# Calculated volume per atom and density of states near the Fermi level of crystals that contain copper

The following table contains calculated volume per atom and density of states near the Fermi level for 12 crystals that contain copper. The calculations used PBEsol as implemented in CP2K.

```
crystal      structure  volume per atom (Å³)  DOS within 0.2 eV of the Fermi level (states/eV per atom)
InCuAu2Sn4        P2/m                 23.82                                                      0.426
BaNiCuSb2        I-4m2                 23.35                                                      0.405
BaNiCuP2         I-4m2                 18.43                                                      0.590
CaCuP         P6_3/mmc                 18.05                                                      0.168
Ta2Cu2P3Cl3       Amm2                 17.31                                                      0.444
Al4CuRh         P4/mmm                 16.56                                                      0.478
ZrCu2Hg        Heusler                 15.83                                                      0.323
AlCuPt2         I4/mmm                 13.72                                                      0.255
Cu3Pt             C2/m                 12.54                                                      0.383
Cu3Ge             Pmmn                 12.44                                                      0.274
Cu4Ru             R-3m                 12.09                                                      0.669
NiCu              R-3m                 10.93                                                      0.925
```

Among the crystals listed, the density of states near the Fermi level gives no clear indication of the volume per atom. The largest and smallest values of the volume per atom are those of InCuAu2Sn4 (23.82 Å³) and NiCu (10.93 Å³).